### Crystals that contain nitrogen: effective electron mass and mean nearest-neighbour distance

The table below lists the effective electron mass and mean nearest-neighbour distance of 6 crystals that contain nitrogen, calculated at the r2SCAN+rVV10 level with VASP 6.6.1.

| crystal | structure | electron mass (mₑ) | mean nearest-neighbour distance (Å) |
|---|---|---|---|
| AlBN2 | Aem2 | 0.52 | 1.55 |
| GaBN2 | Aem2 | 0.51 | 1.55 |
| AlB2AsN2 | Cm | 0.48 | 1.61 |
| InBN2 | Aem2 | 0.47 | 1.61 |
| AlGa2BN4 | P3m1 | 0.30 | 1.77 |
| LaMgNO | P4/mmm | 0.25 | 2.33 |

For effective electron mass, the extremes are AlBN2 at 0.52 mₑ and LaMgNO at 0.25 mₑ, the former being the largest and the latter the smallest in the table. Crystals whose effective electron mass is larger mostly show a smaller mean nearest-neighbour distance. In the series AlBN2 0.52 mₑ, GaBN2 0.51 mₑ, InBN2 0.47 mₑ, one element is replaced by the next one down its group, and the effective electron mass decreases every time.